### Calculated values: bulk modulus and maximum zone-centre phonon frequency without LO shift of crystals of space group P3m1

The table below lists bulk modulus and maximum zone-centre phonon frequency without LO shift for 15 crystals of space group P3m1, calculated with PBEsol in the unnamed code. Mean atomic mass is fixed by composition and is listed for reference, not as a result.

\begin{tabular}{lrrr}
\hline
crystal & bulk modulus (GPa) & max. phonon at Γ, no LO shift (cm⁻¹) & mean atomic mass (u) \\
\hline
Al6PN5 & 160 & 788.92 & 21.91 \\
Si2GeSnC2 & 117 & 789.01 & 45.26 \\
GaB2SbP2 & 108 & 717.71 & 45.84 \\
WMoSi2C4 & 236 & 816.69 & 48.00 \\
Al2GaB3As6 & 91 & 637.71 & 50.47 \\
Al2SbP & 66 & 411.02 & 51.67 \\
Ga5InP6 & 80 & 383.49 & 54.11 \\
Ti2AlRu & 142 & 334.56 & 55.95 \\
Zr2TaC2N & 273 & 607.05 & 66.90 \\
MgZn3Se4 & 60 & 315.04 & 67.04 \\
Ge2Sn3C & 64 & 525.16 & 85.57 \\
AlIn2Sb2N & 55 & 667.17 & 85.69 \\
In2TlP3 & 62 & 320.97 & 87.82 \\
BeCd5Te4Se2 & 46 & 452.25 & 103.28 \\
Cd3Hg3Te4Se2 & 44 & 176.36 & 133.95 \\
\hline
\end{tabular}

Sorting by bulk modulus roughly reverses the order by mean atomic mass, with a higher bulk modulus usually meaning a lower mean atomic mass. Compare Zr2TaC2N with GaB2SbP2: bulk modulus 273 GPa against 108 GPa, so Zr2TaC2N has the higher bulk modulus. Its mean atomic mass, 66.90 u, is still higher than the 45.84 u of GaB2SbP2. Ti2AlRu and Al2GaB3As6 are another exception: Ti2AlRu has the higher bulk modulus (142 GPa against 91 GPa), yet its mean atomic mass is higher (55.95 u against 50.47 u). Bulk modulus ranges from 44 GPa for Cd3Hg3Te4Se2 to 273 GPa for Zr2TaC2N.

These results don't establish that all the crystals can be made. A few exist only on paper.